## Crystals of space group P3m1 compared by lattice parameter a and minimum direct gap

Using PBE+D3(BJ) in GPAW, lattice parameter a and minimum direct gap were calculated for 13 crystals of space group P3m1, and the table gives the results. The mean atomic mass is not a result of the calculations but follows directly from the formula.

| crystal | a (Å) | minimum direct gap (eV) | mean atomic mass (u) |
|---|---|---|---|
| Li2CuBr2Cl | 3.7508 | 2.19 | 45.45 |
| TiSn4SeS9 | 3.6240 | 0.32 | 59.35 |
| ZrPtSe2S2 | 3.6604 | 0.90 | 84.73 |
| Ga8TeSe7 | 3.8185 | 0.56 | 77.39 |
| SiC | 3.0794 | 2.85 | 20.05 |
| CuBiAsCl | 3.8861 | 0.72 | 95.72 |
| Bi3As3Te4Se2 | 4.1426 | 0.16 | 126.67 |
| ScInSe3 | 3.9741 | 1.00 | 79.34 |
| HfSn3Se6S2 | 3.7671 | 0.91 | 89.38 |
| SnAsBr | 4.0149 | 0.90 | 91.18 |
| GaIn2P3 | 4.0664 | 0.58 | 65.38 |
| ZnCdSe2 | 4.1334 | 0.73 | 83.93 |
| Ga3InTe4 | 4.1335 | 0.27 | 104.30 |

Of the crystals in the table, Bi3As3Te4Se2 has the largest lattice parameter a, 4.1426 Å, and SiC the smallest lattice parameter a, 3.0794 Å. The mean atomic mass and the lattice parameter a tend to rise together: a crystal whose mean atomic mass is higher usually has a larger lattice parameter a.

Compare HfSn3Se6S2 with GaIn2P3: HfSn3Se6S2 has the higher mean atomic mass, 89.38 u against 65.38 u, and still its lattice parameter a (3.7671 Å) is smaller than that of GaIn2P3 (4.0664 Å). Likewise, CuBiAsCl has a higher mean atomic mass than ZnCdSe2 (95.72 u vs. 83.93 u), and still the lattice parameter a of CuBiAsCl, 3.8861 Å, is smaller than that of ZnCdSe2, 4.1334 Å. A mean lattice parameter a of 4.0580 Å belongs to the 3 crystals that contain indium. For the remaining crystals it is 3.7877 Å.